**Debye temperature, maximum zone-centre phonon frequency without LO shift and longitudinal speed of sound across crystals of space group C2/m**

Listed here are 9 crystals of space group C2/m together with their Debye temperature, maximum zone-centre phonon frequency without LO shift and longitudinal speed of sound, each obtained from a PBE calculation in the unnamed plane-wave code.

\begin{tabular}{lrrr}
\hline
crystal & elastic Debye temperature (K) & max. phonon at Γ, no LO shift (cm⁻¹) & longitudinal speed of sound (km/s) \\
\hline
HfTi5W2C8 & 718.4 & 726.32 & 7.883 \\
Sc4AlInN6 & 744.5 & 661.58 & 8.569 \\
InCu7O4 & 163.3 & 626.28 & 3.941 \\
Hf3Ti2N5 & 574.6 & 567.23 & 6.621 \\
Al2Cu2Pt & 299.4 & 304.22 & 4.700 \\
GaAlSb2 & 251.7 & 247.32 & 3.877 \\
AgAuPd2 & 246.8 & 187.89 & 3.938 \\
AgHgPd2 & 207.9 & 182.02 & 3.581 \\
Pb6Te2SeS3 & 196.9 & 177.67 & 3.253 \\
\hline
\end{tabular}

The Debye temperature ranges from 163.3 K for InCu7O4 to 744.5 K for Sc4AlInN6. As a rule, though with exceptions, a crystal whose Debye temperature is higher also has a higher longitudinal speed of sound. Among the crystals that break the pattern are GaAlSb2 and InCu7O4, where a higher Debye temperature for GaAlSb2 (251.7 K against 163.3 K) goes with a lower longitudinal speed of sound (3.877 km/s against 3.941 km/s).